Crystals of space group Cm: formation energy, band gap and maximum zone-centre phonon frequency without LO shift

Below are the formation energy, band gap and maximum zone-centre phonon frequency without LO shift of 9 crystals of space group Cm, as calculated using rVV10 in the unnamed plane-wave code.

| crystal | formation energy (eV/atom) | band gap (eV) | max. phonon at Γ, no LO shift (cm⁻¹) |
|---|---|---|---|
| Al3B4N7 | -0.98 | 2.8 | 1277.45 |
| AlB2AsN2 | -0.44 | 1.2 | 1184.18 |
| B3As | 0.64 | 0.0 | 1162.81 |
| GaB2PN2 | -0.38 | 1.4 | 1141.79 |
| Pb4NClF4 | -1.48 | 1.8 | 555.07 |
| W3Te5S | -0.11 | 0.7 | 339.95 |
| WMoTe4 | -0.07 | 0.8 | 261.74 |
| BiSb3Te2Se4 | -0.24 | 0.2 | 171.32 |
| Bi3As | 0.06 | 0.0 | 144.70 |

- On the whole, crystals with a higher formation energy have a smaller band gap.
- WMoTe4 and BiSb3Te2Se4 are an exception: the formation energy of WMoTe4 is higher (-0.07 eV/atom against -0.24 eV/atom), but its band gap of 0.8 eV is larger than that of BiSb3Te2Se4 (0.2 eV).
- Splitting the table, the 4 crystals that contain nitrogen give a mean band gap of 1.8 eV and the others 0.3 eV.